Point defects in crystals that contain boron, calculated change in volume per atom, maximum gap near the Fermi level and distance to the site's neighbours

This record gives calculated change in volume per atom, maximum gap near the Fermi level and distance to the site's neighbours for 8 point defects in crystals that contain boron. The calculations were run in tblite with GFN1-xTB.

```
crystal,crystal structure,defect,change in volume (%),max. gap near the Fermi level (eV),mean distance to neighbours (Å)
B5As2P3,Imm2,16.7% S,1.287,1.28,2.0612
B3As2P,Imm2,"Ge-doped, cell of 30 atoms",0.756,1.37,2.0623
GaB4P5,Cm,"Se-doped, cell of 30 atoms",1.841,0.52,2.2140
B6AsP5,Cm,6.67% Si,0.820,1.78,1.9826
AlB5N6,Cm,"P-doped, cell of 48 atoms",3.460,3.23,1.8610
BAs,zinc blende,"Sn-doped, cell of 54 atoms",3.543,0.91,2.4309
BP,R-3m,12.5% Ge,2.954,0.61,2.1108
B3AsP2,Imm2,"S-doped, cell of 30 atoms",-0.404,1.90,2.0229
```

The largest distance to the site's neighbours in the table belonged to Sn-doped BAs, at 2.4309 Å, and the smallest to P-doped AlB5N6, at 1.8610 Å. As a rule, where the maximum gap near the Fermi level was larger, the distance to the site's neighbours was smaller. The trend did not hold for Ge-doped B3As2P compared with B5As2P3 with 16.7% S. Although Ge-doped B3As2P had the larger maximum gap near the Fermi level (1.37 eV versus 1.28 eV), its distance to the site's neighbours (2.0623 Å) was larger than that of B5As2P3 with 16.7% S (2.0612 Å).